The table below lists the volume per atom, shear modulus and elastic constant C11 of 9 crystals of three elements, all calculated with SevenNet-l3i5 in SevenNet 0.13.0.

```
crystal             volume per atom (Å³)  shear modulus (GPa)  C11 (GPa)
GaNO4 (P3_221)                      10.7                 31.5        103
MgSb2O6 (P4_2/mnm)                  11.6                 92.8        219
ScInN2 (P4/mmm)                     12.3                 96.7        324
ZrRh3B2 (P6/mmm)                    12.9                 66.7        320
CoIrRu2 (I4/mmm)                    13.4                 91.6        358
FeRu2Sn (Heusler)                   14.8                 48.3        257
AlBP2 (R3m)                         15.6                 49.8        153
BaSr2O3 (P-3m1)                     19.0                 46.4        137
MnCd4S5 (P3m1)                      25.4                 14.2         74
```

The highest elastic constant C11 in the table belongs to CoIrRu2 (358 GPa), the lowest to MnCd4S5 (74 GPa). As a broad tendency, the crystals with the higher shear modulus are also those with the higher elastic constant C11, but the tendency admits exceptions. The tendency does not hold for MgSb2O6 and ZrRh3B2. Here the crystal with the higher shear modulus, MgSb2O6 (92.8 GPa against 66.7 GPa), has the lower elastic constant C11: 219 GPa against 320 GPa. In shear modulus, MgSb2O6 and CoIrRu2 are almost alike, at 92.8 GPa and 91.6 GPa. In elastic constant C11 they are not: MgSb2O6 has 219 GPa, CoIrRu2 has 358 GPa. It is useful to split the table. The 3 crystals that contain oxygen average 153 GPa in elastic constant C11, while the others average 248 GPa.